Listed are 11 point defects in crystals that contain hafnium and their outward shift of the neighbours, maximum shift of a host atom and defect formation energy. The calculations used SevenNet-0 and were carried out in SevenNet.

| crystal | crystal structure | defect | mean outward shift of neighbours (Å) | max. shift of a host atom (Å) | defect formation energy (eV) |
|---|---|---|---|---|---|
| HfS2 | – | Hf vacancy, sheet, cell of 35 atoms | -0.05 | 0.10 | 8.03 |
| ZrHfTi2Si8 | Pm | Ti vacancy (site 2 of 2), cell of 23 atoms | -0.06 | 0.21 | 2.95 |
| HfTiO4 | C2/m | O vacancy (site 2 of 4), cell of 35 atoms | 0.10 | 0.19 | 5.40 |
| HfTi3O8 | Cmmm | O vacancy (site 1 of 3), cell of 23 atoms | 0.29 | 0.37 | 4.59 |
| Ba3HfPb2O9 | P4/mmm | O vacancy (site 4 of 4), cell of 29 atoms | 0.17 | 0.49 | 2.85 |
| Hf4Si2GeSnO16 | P-4m2 | O vacancy (site 3 of 4), cell of 23 atoms | -0.48 | 0.55 | 3.48 |
| HfO2 | P4_2/nmc | Hf vacancy, −3% biaxial strain in the (001) plane, cell of 23 atoms | 0.25 | 0.28 | 4.49 |
| HfTi2N3 | I4/mmm | N vacancy (next to 1 Hf and 5 Ti), cell of 29 atoms | 0.04 | 0.07 | 2.91 |
| Zr2HfN3 | Cm | N vacancy (site 6 of 6), cell of 35 atoms | 0.00 | 0.09 | 3.23 |
| HfSnO4 | Cmmm | Hf vacancy, cell of 23 atoms | 0.16 | 0.19 | 16.70 |
| HfTaNbC3 | Imm2 | Hf-on-Ta antisite, cell of 30 atoms | 0.03 | 0.03 | -0.74 |

Sorted by defect formation energy, the crystals show no orderly pattern in their maximum shifts of a host atom. At one end of the defect formation energy column stands the Hf vacancy in HfSnO4 with 16.70 eV. At the other end stands the Hf-on-Ta antisite in HfTaNbC3 with -0.74 eV. Defect energies are for neutral defects, with atoms exchanged with the pure elements.